## Crystals of the CsCl type and their density of states near the Fermi level and Fermi velocity

The table below lists the density of states near the Fermi level and Fermi velocity of 10 crystals of the CsCl type, calculated with LDA in PySCF. The crystal structures were relaxed with PBEsol before these calculations. The column of mean atomic mass derives from the chemical formula rather than from the calculations.

```
crystal	DOS within 0.2 eV of the Fermi level (states/eV per atom)	mean Fermi velocity (×10⁵ m/s)	mean atomic mass (u)
CoW	1.8	2.8	121
FePd	1.5	2.7	81
AlFe	1.1	3.2	41
GdAg	1.0	4.4	133
CoCu	0.8	3.3	61
AlRu	0.8	5.7	64
CaCd	0.6	6.9	76
GdCd	0.6	4.3	135
ZnNi	0.6	4.6	62
AlNi	0.4	7.0	43
```

Of all entries, CoW has the highest density of states near the Fermi level (1.8 states/eV per atom) and AlNi the lowest (0.4 states/eV per atom). There is a tendency for the Fermi velocity to be lower where the density of states near the Fermi level is higher. For AlRu and GdCd, the tendency is reversed. Although AlRu has the higher density of states near the Fermi level (0.8 states/eV per atom against 0.6 states/eV per atom), its Fermi velocity of 5.7 ×10⁵ m/s is higher than that of GdCd, 4.3 ×10⁵ m/s.